This data set lists the electron affinity and ionisation energy of 12 films with (11-20) faces. All values were calculated with PBE+D3 in CP2K. Before these calculations, all geometries had been optimised using PBEsol.

```
crystal             crystal structure             film  electron affinity (eV)  ionisation energy (eV)
ZnS(11-20)                        R3m            5.7 Å                    3.20                    5.99
Hg2SeS(11-20)                    P3m1            6.4 Å                    4.37                    5.66
InAlN2(11-20)                    P3m1            6.6 Å                    4.24                    5.46
Zn3Cd2Te2S3(11-20)                R3m            8.2 Å                    3.75                    5.37
Al2PN(11-20)                      R3m            6.9 Å                    3.91                    5.30
Ga2In3As2P3(11-20)                R3m            8.2 Å                    3.93                    5.17
Ge3Sn(11-20)                      R3m  4.2 Å, H-capped                    3.29                    4.99
SiGe2Sn(11-20)                    R3m  4.1 Å, H-capped                    3.08                    4.97
GaInSb2(11-20)                   P3m1            8.9 Å                    3.73                    4.68
Mg2ZnS3(11-20)                  P-3m1            5.4 Å                    4.37                    4.59
Ga4InSb5(11-20)                   R3m            8.8 Å                    3.92                    4.49
Bi4Te3(11-20)                    R-3m            8.9 Å                    3.94                    4.06
```

No consistent link between ionisation energy and electron affinity is apparent in these data.